In this round I calculated band gaps for 9 crystals that contain gallium using SIESTA with revPBE, and I list the values here. I did not relax the structures in this step. They come from an earlier relaxation with LDA. The mean atomic mass column is taken from the formulas and not from any of the runs.

```
crystal,structure,band gap (eV),mean atomic mass (u)
Ga2BiAs,R3m,0.0,106
La2TiGaO6,P4/mmm,0.0,49
Ga3InCu4O8,C2/m,1.0,44
AlGaO3,R32,4.5,29
Mg2Sc2AlGaO8,Pm,4.0,26
Al2GaInO6,P-3m1,3.0,33
AlGa4P5,R3m,1.6,46
Al2GaInS6,R3,2.0,43
Al2Ga2InAs5,R3m,0.6,68
```

Averaged over the 6 crystals that contain aluminium, the band gap is 2.6 eV. For the rest it is 0.3 eV. As far as I can see, the mean atomic mass tends to run against the band gap: where the band gap is larger, the mean atomic mass is usually lower. The trend does not hold for AlGaO3 and Mg2Sc2AlGaO8. Although the band gap of AlGaO3 is larger (4.5 eV compared with 4.0 eV), its mean atomic mass of 29 u is higher than the 26 u of Mg2Sc2AlGaO8.

I should add that these calculations say nothing about whether every one of these crystals can be made. Some exist only on paper.